# Computed density of states near the Fermi level and Fermi velocity for a set of crystals that contain aluminium

For 15 crystals that contain aluminium, the density of states near the Fermi level and Fermi velocity listed here were calculated with PBEsol, using GPAW. The crystal structures had been relaxed with PBE before these calculations.

```
crystal,DOS within 0.2 eV of the Fermi level (states/eV per atom),mean Fermi velocity (×10⁵ m/s)
TiAlCoMo (Pmmm),1.106,2.96
YAl3 (Cu3Au type),0.324,7.62
Al3In (Pmmm),0.419,11.72
Ta2AlGa (Cmmm),0.408,5.51
AlCuPt (Imm2),0.298,9.09
Al2CoPt (P4/mmm),0.360,5.98
AlCoAg2 (Heusler),1.201,2.59
TaAl3 (I4/mmm),0.166,3.46
AlMo (Cmmm),0.589,6.50
AlRhRu (I4mm),1.387,2.50
AlAg3 (Cu3Au type),0.303,11.79
AlCuRu (I4mm),1.004,2.86
ZnAl3 (Cu3Au type),0.367,14.62
TiAlCo2 (P4/mmm),0.609,2.78
TiAlCoW (Pmmm),1.069,3.10
```

Where the density of states near the Fermi level is higher, the Fermi velocity is usually lower. For Al3In, the density of states near the Fermi level of 0.419 states/eV per atom exceeds the 0.166 states/eV per atom of TaAl3, yet its Fermi velocity is higher, 11.72 ×10⁵ m/s against 3.46 ×10⁵ m/s, contrary to the trend. In the comparison of ZnAl3 with AlCuPt, the tendency is also broken. Here ZnAl3 shows the higher density of states near the Fermi level, 0.367 states/eV per atom as opposed to 0.298 states/eV per atom, but a Fermi velocity of 14.62 ×10⁵ m/s that is higher than the 9.09 ×10⁵ m/s of AlCuPt.